Table of band gap, refractive index and formation energy for crystals that contain arsenic

Calculated values of band gap, refractive index and formation energy are given for 14 crystals that contain arsenic. All calculations were carried out in VASP 6.6.1 at the PBE+D3(BJ) level.

| crystal | band gap (eV) | long-wavelength refractive index | formation energy (eV/atom) |
|---|---|---|---|
| Be2AsI (P3m1) | 1.24 | 2.58 | −0.1438 |
| NaAsNF (R3m) | 1.53 | 2.34 | −0.9612 |
| SbAsO4 (P2_1/m) | 3.07 | 2.10 | −1.2951 |
| AsI3 (P-31m) | 1.86 | 2.92 | −0.5178 |
| AsPI6 (R3) | 1.87 | 2.98 | −0.4462 |
| AgAsNF (R3m) | 0.82 | 3.13 | −0.1629 |
| LiAsNF (R3m) | 1.46 | 2.30 | −1.1552 |
| ZrAsBr (P3m1) | 1.33 | 3.45 | −1.0047 |
| BiAsF10 (P4/m) | 2.25 | 1.55 | −1.8471 |
| LiAsO2 (P4mm) | 1.23 | 2.64 | −1.3819 |
| Sb2AsPO8 (Pm) | 2.98 | 2.03 | −1.6142 |
| SbAsI3Cl3 (P3) | 2.41 | 2.32 | −0.7042 |
| AsI3 (R-3) | 1.98 | 2.94 | −0.5247 |
| SbAsI6 (R3) | 1.87 | 2.85 | −0.5935 |

The formation energy and the refractive index largely increase together: the higher the refractive index, the higher the formation energy in most cases. Against this tendency, the formation energy of ZrAsBr (−1.0047 eV/atom) is lower than that of Be2AsI (−0.1438 eV/atom), even though the refractive index of ZrAsBr (3.45) is higher than that of Be2AsI (2.58). Of all entries, ZrAsBr has the highest refractive index, at 3.45, and BiAsF10 the lowest, at 1.55.